Below are 18 crystals of three elements. The shear modulus, formation energy, linear thermal expansion coefficient at 300 K and entropy at 298 K in the table come from PET-OMAD-S calculations run in UPET 0.3.1.

```
crystal      structure  shear modulus (GPa)  formation energy (eV/atom)  linear thermal expansion at 300 K (×10⁻⁶/K)  entropy at 298 K (J/(K·mol of atoms))
Hf3TaC4          Pm-3m                171.6                     -0.9668                                          5.9                                     20
Zr3NbC4          Pm-3m                152.3                     -0.8856                                          6.9                                     17
Ti3Ru4Si         Im-3m                128.9                     -0.8200                                          7.5                                     25
ZrSiSe          P4/nmm                 72.1                     -1.1864                                          9.5                                     28
GaInN2           P-4m2                 70.2                     -0.2626                                          4.4                                     20
Ga3BP4           P-43m                 52.9                     -0.2898                                          4.2                                     23
Ga3InP4          P-4m2                 38.4                     -0.3373                                          5.1                                     29
Ga3AlAs4           R3m                 37.0                     -0.3398                                          6.0                                     32
LiHgP     half-Heusler                 31.1                     -0.3284                                         22.3                                     35
Ga2InAs3         I-4m2                 30.3                     -0.2580                                          6.2                                     36
CsYS2             R-3m                 26.4                     -1.9176                                         10.4                                     36
La4PSe3          Pm-3m                 21.5                     -1.8082                                         11.4                                     40
Li2InAg          F-43m                 18.8                     -0.3079                                         23.8                                     33
Cd3HgS4          P-4m2                 16.1                     -0.5204                                          3.4                                     38
MgAgSb    half-Heusler                 15.2                     -0.2476                                         20.0                                     41
Cd4Te3S             Cm                 13.5                     -0.4136                                          4.4                                     46
LaSnPb2         P4/mmm                 11.3                     -0.4431                                         22.8                                     54
K8TeSe3          Pm-3m                  8.0                     -1.0617                                         36.1                                     46
```

The entropy at 298 K and the shear modulus tend to move in opposite directions in this table. Ga2InAs3 has a higher entropy at 298 K than Li2InAg (36 J/(K·mol of atoms) vs. 33 J/(K·mol of atoms)), yet the shear modulus of Ga2InAs3 is higher: 30.3 GPa vs. 18.8 GPa. Of all entries, Hf3TaC4 has the highest shear modulus (171.6 GPa), while the shear modulus of K8TeSe3 is lowest (8.0 GPa).